# Calculated maximum zone-centre phonon frequency without LO shift and mean nearest-neighbour distance for crystals of four elements

Listed here are 11 crystals of four elements together with their maximum zone-centre phonon frequency without LO shift and mean nearest-neighbour distance. The values were computed with MACE-MPA-0 in MACE 0.3.16.

| crystal | structure | max. phonon at Γ, no LO shift (cm⁻¹) | mean nearest-neighbour distance (Å) |
|---|---|---|---|
| LuScNb2O8 | I-4m2 | 895 | 1.919 |
| MgHfAl2O6 | I-42m | 888 | 1.926 |
| CaAlNO | Pmc2_1 | 676 | 1.960 |
| NbRhIr2O8 | Imm2 | 709 | 1.999 |
| MgSn2PbO6 | R3 | 604 | 2.128 |
| Ca2Hf3PbO9 | P4/mmm | 850 | 2.217 |
| ScTiIr6B | F-43m | 678 | 2.239 |
| Y6ScBN8 | P2/m | 599 | 2.274 |
| LaZnNiSi | Cmmm | 311 | 2.560 |
| ZrPtSiP | P4/nmm | 266 | 2.624 |
| Sr2Hf2SiCl5 | Immm | 380 | 2.693 |

A higher maximum zone-centre phonon frequency without LO shift mostly goes together with a smaller mean nearest-neighbour distance in this table. An exception is found in Ca2Hf3PbO9 and CaAlNO: the maximum zone-centre phonon frequency without LO shift of Ca2Hf3PbO9 is higher (850 cm⁻¹ against 676 cm⁻¹), but its mean nearest-neighbour distance of 2.217 Å is larger than the 1.960 Å of CaAlNO. The tendency is broken by ScTiIr6B and MgSn2PbO6 as well. The maximum zone-centre phonon frequency without LO shift is higher for ScTiIr6B (678 cm⁻¹) than for MgSn2PbO6 (604 cm⁻¹), while the mean nearest-neighbour distance of ScTiIr6B (2.239 Å) is larger than the mean nearest-neighbour distance of MgSn2PbO6 (2.128 Å).